I used UPET with PET-OMat-S to calculate the Poisson's ratio and elastic constant C44 of 13 crystals that contain manganese. The table collects the results.

\begin{tabular}{lrrr}
\hline
crystal & structure & Poisson's ratio & C44 (GPa) \\
\hline
Li2MgMnPd4 & R-3m & 0.334 & 29.89 \\
Mn5Ga3 & P6\_3/mcm & 0.271 & 38.72 \\
MnFeGe4 & I422 & 0.228 & 48.63 \\
Ta3Mn3Al2 & R3m & 0.344 & 61.35 \\
Mg2Mn2N & P4/mmm & 0.206 & 61.90 \\
MnPd2Sn & Heusler & 0.410 & 65.56 \\
MnFe2Pt & P-6m2 & 0.382 & 69.70 \\
MnSnO3 & R3c & 0.299 & 72.24 \\
Mn2NiAu & P4/mmm & 0.357 & 77.96 \\
TiMnRh2 & Heusler & 0.390 & 80.00 \\
Mn2SiO4 & spinel & 0.296 & 83.49 \\
TaMnAlCo & F-43m & 0.247 & 122.91 \\
MnCoRu2 & P3m1 & 0.259 & 130.11 \\
\hline
\end{tabular}

Knowing the elastic constant C44 of a crystal in this table tells little about its Poisson's ratio.